### Electron affinity and minimum direct gap of films with (11-20) faces

The table lists 9 films with (11-20) faces. For each crystal it gives the electron affinity and minimum direct gap. All values were calculated with MS2 in VASP 6.6.1. The crystal structures were relaxed beforehand with PBEsol.

| crystal | crystal structure | film | electron affinity (eV) | minimum direct gap (eV) |
|---|---|---|---|---|
| MgAlGaO4(11-20) | R3m | 7.9 Å | 3.1 | 2.8 |
| TiSiC2(11-20) | P3m1 | 9.7 Å | 3.2 | 1.2 |
| Al2GaP2N(11-20) | P3m1 | 3.6 Å | 3.7 | 2.2 |
| AlGaInP3(11-20) | P3m1 | 5.9 Å | 4.9 | 0.8 |
| SiGe(11-20) | P3m1 | 7.9 Å, H-capped | 3.3 | 1.6 |
| MgGeN2(11-20) | P3m1 | 9.6 Å | 3.9 | 1.0 |
| AlBBiAs(11-20) | R3m | 5.9 Å | 4.4 | 0.3 |
| AlBN2(11-20) | P3m1 | 4.3 Å | 2.8 | 2.2 |
| AlIn4AsP4(11-20) | R3m | 8.3 Å | 4.0 | 1.7 |

Crystals with a larger electron affinity mostly have a smaller minimum direct gap. This is a tendency, not a strict rule. An exception: Al2GaP2N(11-20) has an electron affinity of 3.7 eV, above the 3.2 eV of TiSiC2(11-20). Its minimum direct gap, 2.2 eV, is larger than the 1.2 eV of TiSiC2(11-20). AlGaInP3(11-20) has the largest electron affinity in the table, at 4.9 eV. AlBN2(11-20) has the smallest, at 2.8 eV. Among the crystals here, 3 contain phosphorus. For these, the electron affinity averages 4.2 eV. For all others it averages 3.5 eV.